Calculation setup: BLYP, code Quantum ESPRESSO. The table gives mean nearest-neighbour distance, density of states near the Fermi level, formation energy and density for 8 crystals of two elements.

| crystal | mean nearest-neighbour distance (Å) | DOS within 0.2 eV of the Fermi level (states/eV per atom) | formation energy (eV/atom) | density (g/cm³) |
|---|---|---|---|---|
| VN (rock salt) | 2.0852 | 0.9 | -0.92 | 5.948 |
| TiN (rock salt) | 2.1488 | 0.5 | -1.68 | 5.178 |
| VB2 (P6/mmm) | 1.9343 | 0.5 | -0.62 | 4.957 |
| ZrN (rock salt) | 2.3261 | 0.4 | -1.70 | 6.942 |
| HfN (rock salt) | 2.2954 | 0.3 | -1.65 | 13.215 |
| TiC (rock salt) | 2.1912 | 0.2 | -0.97 | 4.725 |
| TiB2 (P6/mmm) | 1.9755 | 0.1 | -0.96 | 4.361 |
| ZrB2 (P6/mmm) | 2.0870 | 0.1 | -0.90 | 5.890 |

In most cases, the crystal with the higher formation energy has the smaller mean nearest-neighbour distance. ZrB2 goes against this: its formation energy is higher than that of TiB2 (-0.90 eV/atom against -0.96 eV/atom), yet its mean nearest-neighbour distance is larger (2.0870 Å against 1.9755 Å). Formation energy ranges from -1.70 eV/atom for ZrN to -0.62 eV/atom for VB2.